We calculated the formation energy and longitudinal speed of sound of 11 crystals of space group P1 with PET-OMat-S. The calculations used UPET 0.3.1. The table gives the results.

| crystal | formation energy (eV/atom) | longitudinal speed of sound (km/s) |
|---|---|---|
| ZrHf2Si3N8 | -1.1929 | 6.351 |
| Mg3Zn2Cd5Se4S6 | -0.8645 | 4.288 |
| Mg3CdSi2Ge2N8 | -0.7607 | 7.942 |
| Al5Ga2InAs2P6 | -0.4842 | 6.149 |
| Al2Ga4As3P3 | -0.4250 | 5.577 |
| CrW4MoN6 | -0.3325 | 6.277 |
| Zn4SiGe2SnN8 | -0.3240 | 6.906 |
| Al4Sb2AsP | -0.3084 | 5.374 |
| MgZn3Ge2Sn2N8 | -0.2064 | 6.409 |
| Li2AlGa2Ge | -0.2001 | 4.409 |
| Si10GeSn8C | 0.2089 | 4.882 |

The formation energy ranges from -1.1929 eV/atom for ZrHf2Si3N8 to 0.2089 eV/atom for Si10GeSn8C. No clear trend connects the longitudinal speed of sound with the formation energy in this set. For the 3 crystals that contain tin, the formation energy averages -0.1072 eV/atom. The remaining crystals average -0.5710 eV/atom.